**Calculated minimum direct gaps of crystals of space group Amm2**

The following table gathers 20 crystals of space group Amm2, together with their minimum direct gaps as calculated at the HSE06@PBE level in GPAW 26.7.0. Before these calculations, all structures were relaxed with a different method, PBE. The mean atomic mass is included for comparison. It follows from the formula rather than from any calculation.

| crystal | minimum direct gap (eV) | mean atomic mass (u) |
|---|---|---|
| Al3BSbAs2P | 1.58 | 49 |
| Zn3CdTe4 | 1.63 | 102 |
| K4Li2AsP | 1.63 | 35 |
| Ba2NbSbO6 | 1.80 | 59 |
| Mg3Cd5Te8 | 1.86 | 103 |
| Rb5LiS6 | 2.62 | 52 |
| CsNa2S3 | 2.70 | 46 |
| CsK5S6 | 2.77 | 43 |
| K5LiS6 | 2.80 | 33 |
| CaZn3S4 | 3.03 | 46 |
| WMoO6 | 3.09 | 47 |
| GeSiO3 | 3.95 | 30 |
| Cd2SeSO8 | 4.11 | 39 |
| ZrGeO3 | 4.20 | 42 |
| CsPbF3 | 4.22 | 79 |
| LaNbPb2O6 | 4.30 | 74 |
| Sr2Bi2BrClO4 | 4.49 | 77 |
| KLiTa2O6 | 4.60 | 50 |
| ZrHf2SiO8 | 5.51 | 50 |
| SrCaHf2O6 | 5.94 | 58 |

The minimum direct gap is largest for SrCaHf2O6, at 5.94 eV, and smallest for Al3BSbAs2P, at 1.58 eV. The minimum direct gap and the mean atomic mass do not appear to be related in any clear way for these crystals. For the 10 crystals in the table that contain oxygen, the minimum direct gap averages 4.20 eV. The other crystals have a mean minimum direct gap of 2.48 eV.